Net spin moments per atom for a set of crystals that contain bromine

This table holds calculated net spin moments per atom for 10 crystals that contain bromine. The calculations were done in GPAW at the PBEsol level. We took the crystal structures from an earlier relaxation with rev-vdW-DF2. The mean atomic mass in the table is not a result of the calculations. It follows directly from the formula.

```
crystal	structure	mean atomic mass (u)	net moment per atom (μB)
Mn2BiBr	R3m	99.7	0.077
Mn2SbBr	R3m	77.9	0.010
MnFeBr6	R3	73.8	0.125
CrBr3	R-3	72.9	0.750
Mn2PBr	R3m	55.2	0.487
Mn2PBr	P3m1	55.2	0.038
Co3BrCl5	Cm	48.2	1.000
Co2NiBrCl5	Cm	48.2	0.889
CoNi2BrCl5	Cm	48.2	0.778
Ni3BrCl5	Cm	48.1	0.667
```

In most cases, the crystals with a higher mean atomic mass are those with a smaller net spin moment per atom. One exception is MnFeBr6. Its mean atomic mass is higher than that of Mn2PBr (P3m1) (73.8 u against 55.2 u), and still its net spin moment per atom, at 0.125 μB, is larger than that of Mn2PBr (P3m1), at 0.038 μB.